Listed here are 6 crystals of three elements together with their minimum direct gaps. The values were computed with HSE06 in the unnamed plane-wave code. Structural relaxation had been carried out earlier with r2SCAN, not with the method of these calculations. Unlike the other columns, the mean atomic mass was not calculated but derived from the formula.

<table>
<tr><th>crystal</th><th>structure</th><th>minimum direct gap (eV)</th><th>mean atomic mass (u)</th></tr>
<tr><td>B6AsN5</td><td>Cm</td><td>2.17</td><td>17.48</td></tr>
<tr><td>YCuS2</td><td>Pnma</td><td>2.26</td><td>54.14</td></tr>
<tr><td>SrTiO3</td><td>P6_3/mmc</td><td>3.33</td><td>36.70</td></tr>
<tr><td>KYS2</td><td>R-3m</td><td>4.10</td><td>48.03</td></tr>
<tr><td>La3NbO7</td><td>Pnma</td><td>4.48</td><td>56.51</td></tr>
<tr><td>Ba2SnO4</td><td>I4/mmm</td><td>4.72</td><td>65.34</td></tr>
</table>

As a tendency, the crystals whose mean atomic mass is higher also show a larger minimum direct gap. YCuS2 and SrTiO3 do not follow the tendency. The mean atomic mass is 54.14 u for YCuS2 and 36.70 u for SrTiO3, so higher for YCuS2, while the minimum direct gap of YCuS2 (2.26 eV) is smaller than that of SrTiO3 (3.33 eV).